Computed densities of states near the Fermi level of crystals of three elements

This table covers 20 crystals of three elements. The columns give densities of states near the Fermi level, calculated with LDA using FLEUR MaX-R8.1. The crystal structures were relaxed beforehand with PBE+D3(BJ). The formula of each crystal fixes its mean atomic mass. The calculations play no part in it.

```
crystal  structure  mean atomic mass (u)  DOS within 0.2 eV of the Fermi level (states/eV per atom)
SbPS4         P3m1                  46.8                                                       0.49
ZrMo2S6         Cm                  52.8                                                       0.61
VReS4        P-6m2                  60.9                                                       0.87
NbSeS        P-3m1                  68.0                                                       0.89
PtMoS4       P-6m2                  69.9                                                       0.54
Ti2PTe2       R-3m                  76.4                                                       0.47
NbVSe4       P-6m2                  76.6                                                       0.76
WPBr         P-6m2                  98.2                                                       0.81
TaMoSe4      P-6m2                  98.8                                                       0.45
ReMoSe4      P-6m2                  99.7                                                       0.56
NbTeSe       P-6m2                  99.8                                                       1.07
ZrTiTe4       P2/m                 108.2                                                       0.39
Pt3Se5S       P3m1                 112.5                                                       0.23
TaTeS        P-6m2                 113.5                                                       1.10
HgSiSb2        R3m                 118.0                                                       0.26
OsI2Br2       Cmmm                 120.8                                                       1.04
ReTeSe       P-3m1                 130.9                                                       0.75
HfSnTe4      P-3m1                 134.6                                                       0.38
TaSnTe4       P3m1                 135.0                                                       0.80
Hg6BiP       P-6m2                 180.4                                                       0.49
```

For the density of states near the Fermi level, Pt3Se5S marks the low end of the table and TaTeS the high end. The density of states near the Fermi level and the mean atomic mass show no clear relation in this table.